**Change in volume per atom and density of states near the Fermi level of point defects in crystals that contain tin: Calculated Values**

For 7 point defects in crystals that contain tin, the change in volume per atom and density of states near the Fermi level were calculated with SCAN using VASP, and the table gives the results.

```
crystal	crystal structure	defect	change in volume (%)	DOS within 0.4 eV of the Fermi level (states/eV per atom)
Sn	diamond	12.5% Fe	-6.301	0.424
LiPt2Sn	P6_3/mmc	In-doped, cell of 32 atoms	1.416	0.396
CuAuSnBi	P3m1	Sb-doped, cell of 36 atoms	0.241	0.352
Ag2AuSn	P3m1	25% Cd	3.882	0.313
Sn4As3	R-3m	16.7% P	-1.035	0.299
AuSn	NiAs type	25% Al	-5.601	0.284
SiGeSn2	R3m	6.25% Sb	0.805	0.175
```

The change in volume per atom ranges from -6.301 % for Sn with 12.5% Fe to 3.882 % for Ag2AuSn with 25% Cd. In this table, the change in volume per atom and the density of states near the Fermi level show no clear relation.